This table holds calculated density and minimum direct gap for 12 crystals of space group Pm that contain oxygen. I ran the calculations in VASP 6.6.1 at the r2SCAN level.

```json
[
  {"crystal": "Mg3Zn4CdO8", "density (g/cm³)": 4.837, "minimum direct gap (eV)": 1.9},
  {"crystal": "ZrSi2GeO8", "density (g/cm³)": 5.125, "minimum direct gap (eV)": 2.0},
  {"crystal": "TiSn2Pb3O9", "density (g/cm³)": 8.652, "minimum direct gap (eV)": 2.6},
  {"crystal": "MgCdSn2O4", "density (g/cm³)": 5.459, "minimum direct gap (eV)": 1.4},
  {"crystal": "ZrWO5", "density (g/cm³)": 6.152, "minimum direct gap (eV)": 1.3},
  {"crystal": "BaCaZrHfO6", "density (g/cm³)": 6.396, "minimum direct gap (eV)": 4.3},
  {"crystal": "Nb2SnPb3O9", "density (g/cm³)": 7.583, "minimum direct gap (eV)": 2.5},
  {"crystal": "Cs2Y2S3O", "density (g/cm³)": 4.284, "minimum direct gap (eV)": 2.4},
  {"crystal": "K2Y2S3O", "density (g/cm³)": 3.189, "minimum direct gap (eV)": 2.7},
  {"crystal": "ZrHf2GeO8", "density (g/cm³)": 4.672, "minimum direct gap (eV)": 4.6},
  {"crystal": "Rb2Y2S3O", "density (g/cm³)": 3.786, "minimum direct gap (eV)": 2.7},
  {"crystal": "LaLuSc2O6", "density (g/cm³)": 6.377, "minimum direct gap (eV)": 3.8}
]
```

Of the crystals listed, TiSn2Pb3O9 has the highest density (8.652 g/cm³) and K2Y2S3O the lowest density (3.189 g/cm³). There is no clear tendency linking the minimum direct gap with the density among these crystals. In the series K2Y2S3O 3.189 g/cm³, Rb2Y2S3O 3.786 g/cm³, Cs2Y2S3O 4.284 g/cm³, only one element changes, and the density increases at every step.